# Transverse speed of sound, shear modulus, lattice parameter b and bulk modulus of crystals of space group P2_1/m that contain silicon

Here we turn to 11 crystals of space group P2_1/m that contain silicon. Their transverse speed of sound, shear modulus, lattice parameter b and bulk modulus, as calculated with PET-MAD-S 1.6 in UPET, are listed in the table that follows.

```
crystal   transverse speed of sound (km/s)  shear modulus (GPa)  b (Å)  bulk modulus (GPa)
TiPdSi2                              2.334                 31.7   3.64              123.69
PdPtSiGe                             2.378                 60.1   3.58              139.96
Hf2SiSn                              2.393                 60.7   3.91              115.20
PdPtSi2                              2.641                 69.2   3.50              156.61
PtIrSi2                              2.774                 96.2   3.55              174.99
TiIrSi2                              2.850                 70.7   3.97              170.52
SiSn2N4                              2.993                 47.3   3.23              157.54
SiGeSnN4                             3.582                 64.5   3.12              182.04
Si5Sn                                3.790                 46.2   3.97               77.16
TiNbSi4                              4.385                 93.4   3.56              141.59
ZrTi3Si4                             4.477                 92.7   3.63              134.66
```

In most cases, a crystal with a higher bulk modulus has a smaller lattice parameter b, though this should be read as a tendency rather than a strict rule. The tendency does not hold for TiIrSi2 and PdPtSiGe. With a higher bulk modulus (170.52 GPa against 139.96 GPa), TiIrSi2 still has a larger lattice parameter b (3.97 Å against 3.58 Å).